This table gives calculated Fermi velocities for 12 crystals that contain nickel. The method is WC, and the program is Elk 10.4.9. Before these calculations, all structures were relaxed with a different method, PBE. The mean atomic mass is not a calculated result. It follows directly from the formula.

```
crystal              mean Fermi velocity (×10⁵ m/s)  mean atomic mass (u)
Ni3Ge (Cu3Au type)                            1.600                    62
NiCu (I4_1/amd)                               1.938                    61
V2Ni (antifluorite)                           2.315                    54
AlNi3 (Fm-3m)                                 2.987                    51
CoNiTe2 (P-3m1)                               3.342                    93
NiRuGe2 (P4/mmm)                              3.926                    76
Al2NiRh (P4/mmm)                              4.497                    54
NiC (rock salt)                               5.028                    35
Ni2PdSn (Heusler)                             5.575                    86
Ni2CuSn (Heusler)                             6.060                    75
Ni2AgSn (Heusler)                             6.078                    86
AlNi (CsCl type)                              7.244                    43
```

No clear connection between the Fermi velocity and the mean atomic mass appears among these crystals. Among the 3 crystals that contain tin, the mean Fermi velocity is 5.904 ×10⁵ m/s. The other crystals give a mean of 3.653 ×10⁵ m/s.